**Films with (111) faces and their density of states near the Fermi level, maximum atomic spin moment and work function**

The table lists the density of states near the Fermi level, maximum atomic spin moment and work function of 10 films with (111) faces. All values were calculated with r2SCAN in VASP. All structures were first relaxed with PBEsol. The calculations here used those structures.

| crystal | crystal structure | film | DOS within 0.2 eV of the Fermi level (states/eV per atom) | max. spin moment of an atom (μB) | work function (eV) |
|---|---|---|---|---|---|
| Fe(111) | – | 7 Å, Fe at the surface | 0.74 | 3.0 | 3.654 |
| Fe3Ni(111) | Cu3Au type | 4.0 Å | 0.88 | 3.0 | 4.833 |
| Ni2Au3(111) | – | 12 Å, Ni at the surface | 0.49 | 0.9 | 4.857 |
| Ni(111) | fcc | 18.0 Å | 1.17 | 0.8 | 4.888 |
| Fe3Pt(111) | Cu3Au type | 6.4 Å | 1.05 | 3.1 | 4.927 |
| FePd3(111) | Cu3Au type | 8.8 Å | 0.61 | 3.5 | 4.936 |
| Co3Pt(111) | Cu3Au type | 8.3 Å | 0.95 | 2.0 | 5.016 |
| FeNi3(111) | Cu3Au type | 8.1 Å | 0.58 | 3.2 | 5.074 |
| MnPt3(111) | – | 9 Å, Mn at the surface | 0.83 | 4.2 | 5.151 |
| FePt3(111) | Cu3Au type | 4.5 Å | 0.89 | 3.5 | 5.358 |

In this table, the maximum atomic spin moment of MnPt3(111) is the largest, at 4.2 μB. That of Ni(111) is the smallest, at 0.8 μB. There is a trend between the work function and the maximum atomic spin moment. Crystals with a larger work function mostly show a larger maximum atomic spin moment. Ni(111) and Fe(111) break the pattern. The work function is 4.888 eV for Ni(111) and 3.654 eV for Fe(111). The maximum atomic spin moment is 0.8 μB for Ni(111) and 3.0 μB for Fe(111), so that of Ni(111) is smaller. Fe3Ni(111) and Ni2Au3(111) match closely in work function (4.833 eV, 4.857 eV). Yet the maximum atomic spin moment of Fe3Ni(111) is 3.0 μB, while that of Ni2Au3(111) is 0.9 μB.